Calculated minimum optical phonon frequency and maximum zone-centre phonon frequency without LO shift for crystals of three elements

For 15 crystals of three elements, the minimum optical phonon frequency and maximum zone-centre phonon frequency without LO shift below were calculated with PBE in Quantum ESPRESSO. Mean atomic mass comes from the formula, not from the calculations.

| crystal | structure | min. optical phonon at Γ (cm⁻¹) | mean atomic mass (u) | max. phonon at Γ, no LO shift (cm⁻¹) |
|---|---|---|---|---|
| K2HCl | R-3m | 87.47 | 29 | 582.56 |
| ZrGeN2 | R-3m | −155.97 | 48 | 526.85 |
| Pb2TeS | R-3m | 19.02 | 144 | 158.22 |
| MnCdS2 | P-3m1 | 61.87 | 58 | 258.34 |
| ZrCdN2 | R-3m | 64.89 | 58 | 567.33 |
| Li2SnPb | P4/mmm | 23.15 | 85 | 276.69 |
| In3BN4 | P3m1 | −305.78 | 51 | 1145.60 |
| Li6ZnO4 | P4_2/nmc | 130.23 | 16 | 668.32 |
| GaAl3N4 | Pmm2 | 179.75 | 26 | 732.67 |
| Rb2NiTe2 | Immm | 40.08 | 97 | 239.29 |
| SrTiO3 | I4/mcm | −138.04 | 37 | 791.79 |
| MgZnF4 | Cmmm | 79.77 | 28 | 488.17 |
| TiSn3O8 | I-42m | −97.67 | 44 | 683.79 |
| Au4SO | P-43m | 37.79 | 139 | 505.68 |
| K2PtCl6 | Fm-3m | −27.85 | 54 | 328.36 |

Maximum zone-centre phonon frequency without LO shift and mean atomic mass mostly move in opposite directions here. In3BN4 runs against this: its maximum zone-centre phonon frequency without LO shift is higher than that of MgZnF4 (1145.60 cm⁻¹ against 488.17 cm⁻¹), but its mean atomic mass is higher (51 u against 28 u). In3BN4 has the highest maximum zone-centre phonon frequency without LO shift in the table (1145.60 cm⁻¹), and Pb2TeS has the lowest (158.22 cm⁻¹).

If a phonon frequency in the table is negative, it is imaginary, and the structure is then not stable in its current form.